### Computed electron affinity, ionisation energy and minimum direct gap for a set of films with (110) faces

For 11 films with (110) faces, the electron affinity, ionisation energy and minimum direct gap were calculated with r2SCAN+rVV10 in VASP. The results follow. Prior to the calculations, each structure was relaxed using r2SCAN.

```
crystal      crystal structure             film  electron affinity (eV)  ionisation energy (eV)  minimum direct gap (eV)
ZnS(110)           zinc blende            7.6 Å                    3.36                   6.332                    2.975
HgS(110)           zinc blende            4.2 Å                    4.30                   5.750                    1.448
BP(110)            zinc blende           19.2 Å                    5.10                   5.698                    1.699
GeO2(110)               rutile           15.6 Å                    6.03                   8.178                    2.179
CdSe(110)          zinc blende            4.3 Å                    3.75                   5.994                    2.244
SiGe(110)          zinc blende  5.9 Å, H-capped                    3.11                   4.862                    1.755
GaInS3(110)               C2/m           11.0 Å                    5.28                   5.758                    0.486
BiVO4(110)            I4_1/amd            5.2 Å                    4.41                   8.036                    3.622
HgSe(110)          zinc blende            4.3 Å                    4.20                   5.557                    1.354
Rb2ICl(110)             P4/mmm           14.6 Å                    1.25                   5.386                    4.268
BN(110)            zinc blende            3.8 Å                    5.43                   6.476                    1.266
```

At the two ends of the range in electron affinity stand GeO2(110), with 6.03 eV, and Rb2ICl(110), with 1.25 eV. A larger electron affinity generally goes with a higher ionisation energy. An exception is BP(110). With a larger electron affinity than ZnS(110) (5.10 eV and 3.36 eV), it has the lower ionisation energy (5.698 eV and 6.332 eV). A further exception is HgS(110), which has a larger electron affinity than CdSe(110) (4.30 eV against 3.75 eV), yet its ionisation energy is lower: 5.750 eV against 5.994 eV.